For 12 crystals that contain oxygen, the band gap, effective electron mass and effective hole mass were calculated with LDA using CP2K 2026.2. The results are tabulated below. Before these calculations, the structures were relaxed with PBE. No calculation was needed for the mean atomic mass, which followed from the formula.

```
crystal      structure  band gap (eV)  mean atomic mass (u)  electron mass (mₑ)  hole mass (mₑ)
GeSnO4          P2_1/c          0.478                    43               0.153             1.6
Ge3SnO8           Pmmm          0.504                    39               0.160             1.5
ZnO             P6_3mc          0.553                    41               0.108             0.3
Mg3Zn2CdO6        P3m1          0.696                    34               0.244             1.0
Zn3GaInO6          R3m          0.813                    43               0.157             0.8
Ti3Bi4O12         C2/m          1.528                    62               0.426             1.7
Mg3CdO4           P2/m          1.565                    31               0.252             1.1
MgSnBi2O6           Cm          2.336                    66               0.694             1.6
Sc4ZrTi2O12        R-3          2.878                    29               2.373             1.2
LaYSc2O6         P-3m1          3.075                    41               0.938             1.5
Zn2P2O7           C2/m          3.422                    28               0.412             1.4
MgSiO3            C2/m          4.315                    20               0.412             2.7
```

Where the effective electron mass was larger, the band gap was usually larger too. Sc4ZrTi2O12 and MgSiO3 went against this tendency. Sc4ZrTi2O12 had the larger effective electron mass (2.373 mₑ against 0.412 mₑ), yet its band gap (2.878 eV) was smaller than that of MgSiO3 (4.315 eV). MgSnBi2O6 and Zn2P2O7 did not follow the tendency either. Although MgSnBi2O6 had the larger effective electron mass, 0.694 mₑ to 0.412 mₑ, its band gap of 2.336 eV was smaller than the 3.422 eV found for Zn2P2O7. The largest band gap in the table belonged to MgSiO3 (4.315 eV), the smallest to GeSnO4 (0.478 eV).